The mean nearest-neighbour distance and density of states near the Fermi level of 11 crystals of space group P-3m1 that contain sulfur were calculated with PBEsol in VASP 6.6.1 and are listed below.

| crystal | mean nearest-neighbour distance (Å) | DOS within 0.2 eV of the Fermi level (states/eV per atom) |
|---|---|---|
| LiCu4S4 | 2.25 | 0.25 |
| Cu4AgS4 | 2.26 | 0.25 |
| NaCu4S4 | 2.28 | 0.25 |
| CoNiS2 | 2.30 | 0.86 |
| NiPtS2 | 2.42 | 0.61 |
| Ce2SO2 | 2.45 | 2.09 |
| LiTiS2 | 2.47 | 0.49 |
| Zn2PbSe2S | 2.68 | 0.07 |
| Hg3SeS2 | 2.75 | 0.43 |
| Sc3Sb2S | 2.76 | 0.35 |
| Y3Sb2S | 2.92 | 0.29 |

Density of states near the Fermi level: maximum 2.09 states/eV per atom (Ce2SO2), minimum 0.07 states/eV per atom (Zn2PbSe2S). Sorting by mean nearest-neighbour distance gives no clear order in the density of states near the Fermi level.